For 16 point defects in crystals that contain nitrogen, the maximum shift of a host atom and defect formation energy were calculated with PET-OMat-S, using UPET, and the results are collected in the following table.

| crystal | crystal structure | defect | max. shift of a host atom (Å) | defect formation energy (eV) |
|---|---|---|---|---|
| AlGaAsN | P3m1 | Ga-on-Al antisite (site 1 of 3), cell of 36 atoms | 0.7 | 0.8 |
| Sc2AlIn2N5 | C2/m | N vacancy (next to 2 In and 4 Sc), cell of 29 atoms | 0.2 | 2.2 |
| YSc4N5 | R-3m | Sc vacancy (site 2 of 2), cell of 29 atoms | 0.2 | 9.1 |
| AlN | zinc blende | N vacancy, cell of 31 atoms | 0.0 | 1.4 |
| YScGaN3 | P3m1 | N interstitial, cell of 25 atoms | 0.5 | 2.8 |
| Nb2VCN2 | I4/mmm | Nb-on-V antisite, cell of 30 atoms | 0.1 | -0.1 |
| HfNbCN | P-6m2 | Hf vacancy, cell of 31 atoms | 0.1 | 4.7 |
| Ti5Nb2N7 | C2/m | Ti vacancy (site 1 of 3), cell of 41 atoms | 0.1 | 2.3 |
| Al4In2As5N | P3m1 | In-on-Al antisite (site 2 of 4), cell of 36 atoms | 0.2 | 0.7 |
| Zr3TiN2 | Amm2 | N interstitial, cell of 25 atoms | 0.2 | -2.7 |
| YAl2N3 | Cmc2_1 | N vacancy (5-fold site), cell of 35 atoms | 0.1 | 4.1 |
| Zr6CN3 | R3 | N vacancy (site 2 of 3), cell of 29 atoms | 0.1 | 3.7 |
| AlInSbN | P3m1 | Sb vacancy, cell of 35 atoms | 0.5 | 0.5 |
| InAlN2 | P3m1 | Al vacancy, cell of 35 atoms | 0.4 | 8.2 |
| Hf4CN3 | I4/mmm | Hf vacancy (next to 2 C and 4 N), cell of 31 atoms | 0.1 | 3.6 |
| Al2Ga2AsN3 | P3m1 | Ga vacancy (next to 1 N), cell of 31 atoms | 0.4 | -1.9 |

Of the crystals listed, the Sc vacancy in YSc4N5 has the highest defect formation energy, at 9.1 eV, and the N interstitial in Zr3TiN2 the lowest defect formation energy, at -2.7 eV. Comparing the defect formation energy with the maximum shift of a host atom across the table reveals no consistent pattern. Of the crystals in the table, 3 contain yttrium. Their mean defect formation energy is 5.3 eV, while that of the remaining crystals is 1.8 eV.

Only neutral defects are treated here, and their energies are referenced to the pure elements with which atoms are exchanged.